On the band gap and surface energy of films that contain gallium

For 8 films that contain gallium, the band gap and surface energy were calculated with PBEsol in VASP, and the results are collected in the following table.

```
crystal	crystal structure	film	band gap (eV)	surface energy (J/m²)
Ga3Os(001)	P4_2/mnm	16.9 Å	0.0	2.10
Ga2TeSe(11-20)	R-3m	4.0 Å	0.0	0.30
AlGaInAs3(010)	Imm2	6.2 Å	0.2	0.71
Ga3As2P(11-20)	P3m1	5.9 Å	0.2	0.78
LiGaTe2(11-20)	R3m	6.5 Å	1.0	0.26
AlGa4As5(100)	Imm2	4.0 Å	1.6	0.59
SrAlGaSe4(101)	P4/nbm	12.0 Å	1.8	0.62
ScAlGaN3(010)	Imm2	4.3 Å	1.9	1.06
```

Among the crystals listed, Ga3Os(001) has the highest surface energy, at 2.10 J/m², whereas the lowest surface energy, 0.26 J/m², belongs to LiGaTe2(11-20). The values of the band gap are scattered without apparent order when they are set against the surface energy.